Take 9 crystals of space group Imm2 that contain phosphorus. Their formation energy and estimated Vickers hardness, as listed below, were obtained from MACE-MPA-0 calculations in MACE.

| crystal | formation energy (eV/atom) | estimated Vickers hardness (GPa) |
|---|---|---|
| Al3SbP2 | −0.4405 | 5.7 |
| AlGa4As4P | −0.4010 | 5.6 |
| In2BAsP2 | −0.0393 | 4.0 |
| Ga3SbP2 | −0.3198 | 5.7 |
| Ga3AsP2 | −0.4099 | 6.4 |
| B3SbP2 | −0.0250 | 9.5 |
| AlGaBP3 | −0.2708 | 6.4 |
| In3AsP2 | −0.2397 | 3.9 |
| In3SbP2 | −0.1769 | 3.4 |

In the table, B3SbP2 has the highest formation energy. That value is −0.0250 eV/atom. At the other end sits Al3SbP2, with −0.4405 eV/atom. The formation energy and the estimated Vickers hardness do not track each other here. Knowing one tells you little about the other. 3 of the crystals contain boron. Their average formation energy comes to −0.1117 eV/atom. The other crystals average −0.3313 eV/atom.